On the elastic constant C33, mean nearest-neighbour distance and shear modulus of crystals of three elements

For 9 crystals of three elements, the elastic constant C33, mean nearest-neighbour distance and shear modulus were calculated with r2SCAN in the unnamed code, and the results are collected in the following table.

```json
[
  {"crystal": "CsMgBi (P4/nmm)", "C33 (GPa)": 22.9, "mean nearest-neighbour distance (Å)": 3.3061, "shear modulus (GPa)": 11},
  {"crystal": "Hg6Se5S (R3)", "C33 (GPa)": 81.1, "mean nearest-neighbour distance (Å)": 2.6247, "shear modulus (GPa)": 13},
  {"crystal": "Cd2HgS3 (P3m1)", "C33 (GPa)": 92.5, "mean nearest-neighbour distance (Å)": 2.5501, "shear modulus (GPa)": 16},
  {"crystal": "HfMoSi (P3m1)", "C33 (GPa)": 247.7, "mean nearest-neighbour distance (Å)": 2.5262, "shear modulus (GPa)": 42},
  {"crystal": "ZnSiAs2 (I-42d)", "C33 (GPa)": 119.2, "mean nearest-neighbour distance (Å)": 2.3875, "shear modulus (GPa)": 49},
  {"crystal": "MgWN2 (P6_3/mmc)", "C33 (GPa)": 566.4, "mean nearest-neighbour distance (Å)": 2.1298, "shear modulus (GPa)": 214},
  {"crystal": "AlGaO3 (R32)", "C33 (GPa)": 433.6, "mean nearest-neighbour distance (Å)": 1.8911, "shear modulus (GPa)": 129},
  {"crystal": "BiVO4 (P4/nbm)", "C33 (GPa)": 232.4, "mean nearest-neighbour distance (Å)": 1.8516, "shear modulus (GPa)": 48},
  {"crystal": "MgSiO3 (R-3)", "C33 (GPa)": 376.7, "mean nearest-neighbour distance (Å)": 1.8100, "shear modulus (GPa)": 134}
]
```

As a rule, though not without exceptions, the crystals with the larger mean nearest-neighbour distances are those with the lower shear moduli. The tendency does not hold for MgWN2 and BiVO4. Here MgWN2 has the larger mean nearest-neighbour distance (2.1298 Å, against 1.8516 Å for BiVO4), but its shear modulus, 214 GPa, is higher than the 48 GPa found for BiVO4. Among the crystals listed, CsMgBi has the largest mean nearest-neighbour distance, at 3.3061 Å, whereas the smallest mean nearest-neighbour distance, 1.8100 Å, belongs to MgSiO3.